The following 8 crystals with the wurtzite structure were calculated with r2SCAN, using the unnamed plane-wave code. For each crystal the table shows the lattice parameter c and minimum direct gap.

```
crystal  c (Å)  minimum direct gap (eV)
BN        4.21                      9.0
AlN       4.98                      4.9
GaN       5.18                      2.4
AlAs      6.59                      2.3
BSb       6.10                      1.5
GeTe      6.20                      1.3
GaAs      6.59                      1.0
SiSn      6.99                      0.4
```

The lattice parameter c is largest for SiSn (6.99 Å) and smallest for BN (4.21 Å). Crystals with a larger lattice parameter c mostly have a smaller minimum direct gap, though this is a tendency and not a strict rule. Compare AlAs with GeTe. Although AlAs has the larger lattice parameter c (6.59 Å versus 6.20 Å), its minimum direct gap of 2.3 eV is larger than the 1.3 eV of GeTe. For BN 4.21 Å, AlN 4.98 Å, GaN 5.18 Å, where one element moves down its group and the rest is unchanged, the lattice parameter c increases with each step. Of the crystals in the table, 3 contain nitrogen. Their mean lattice parameter c is 4.79 Å, while the others average 6.49 Å.